### Calculated lattice parameter b, density and lattice parameter a of crystals of space group Immm that contain carbon

We calculated the lattice parameter b, density and lattice parameter a of 7 crystals of space group Immm that contain carbon at the PBEsol level with Quantum ESPRESSO. The values are listed in the table below.

```
crystal     b (Å)  density (g/cm³)  a (Å)
Ti2VC3     4.2289             5.35  2.989
Sc3IrC4    4.4156             6.84  3.408
Nb3CN2     4.3891             8.25  3.106
Hf2TiC3    4.5244            10.59  3.194
Zr2Hf3CN4  4.5385            11.14  3.211
Ti2NbCN2   4.2930             6.39  3.028
Hf2TaC3    4.5432            13.52  3.214
```

On the whole, the density tends to be higher where the lattice parameter b is larger. A comparison of Sc3IrC4 and Nb3CN2 runs against this tendency. Sc3IrC4 has the larger lattice parameter b of the two (4.4156 Å against 4.3891 Å), while its density (6.84 g/cm³) is lower than that of Nb3CN2 (8.25 g/cm³).